For 7 crystals of space group Cmcm, the densities were computed with SevenNet 0.13.0 using SevenNet-l3i5. The values are collected in the table below. The mean atomic mass is not a calculated result. It follows directly from the chemical formula.

| crystal | density (g/cm³) | mean atomic mass (u) |
|---|---|---|
| LiNbO3 | 3.32 | 29.57 |
| ZnSeO4 | 4.45 | 34.72 |
| ZnGe2O5 | 5.39 | 36.33 |
| SrRuO3 | 6.30 | 47.34 |
| CuAgS | 5.81 | 67.83 |
| SrBiClO2 | 5.76 | 72.81 |
| SrBiBrO2 | 6.11 | 81.70 |

- Within this set, SrRuO3 shows the highest density and LiNbO3 the lowest.
- Crystals with a higher mean atomic mass tend to have a higher density as well.
- Counter to this trend, the mean atomic mass of SrBiClO2 (72.81 u) is higher than that of SrRuO3 (47.34 u), and yet the density of SrBiClO2 (5.76 g/cm³) is lower than that of SrRuO3 (6.30 g/cm³).
- Although the atoms of SrBiClO2 are heavier on average than those of SrRuO3, SrBiClO2 has the lower density. Each atom takes up more room, 20.999 Å³ against 12.481 Å³. Density being mean atomic mass divided by volume per atom, this difference in volume decides the matter.
- Splitting the table, one finds a mean density of 6.06 g/cm³ among the 3 crystals that contain strontium and of 4.74 g/cm³ among the others.